The table lists elastic constant C44, mean nearest-neighbour distance, transverse speed of sound and Poisson's ratio for 11 crystals of two elements. I calculated every value with PBE, running Quantum ESPRESSO 7.5.

```
crystal	C44 (GPa)	mean nearest-neighbour distance (Å)	transverse speed of sound (km/s)	Poisson's ratio
SiO2 (P3_221)	53	1.6263	4.10	0.0376
SrSi2 (CdI2 type)	42	2.6792	3.16	0.2461
Al2Cu (antifluorite)	62	2.5018	3.68	0.2608
SnS (rock salt)	20	2.9251	2.50	0.2619
LaPb3 (Cu3Au type)	27	3.5215	1.43	0.3085
Mg2Si (antifluorite)	45	2.7541	4.80	0.1722
CaPd2 (cubic Laves)	47	2.8959	2.29	0.3235
BaCl2 (fluorite)	9	3.2007	1.84	0.3247
TiMo2 (I4/mmm)	67	2.7042	3.21	0.3062
Li2S (antifluorite)	33	2.4705	4.49	0.1801
BePd (CsCl type)	78	2.4512	2.78	0.3352
```

LaPb3 has the largest mean nearest-neighbour distance in the table, at 3.5215 Å, and SiO2 the smallest, at 1.6263 Å. Where the transverse speed of sound is higher, the mean nearest-neighbour distance tends to be smaller. Mg2Si and BePd go the other way. The transverse speed of sound is 4.80 km/s for Mg2Si and 2.78 km/s for BePd, so higher for Mg2Si, but the mean nearest-neighbour distance of Mg2Si is larger, 2.7541 Å against 2.4512 Å.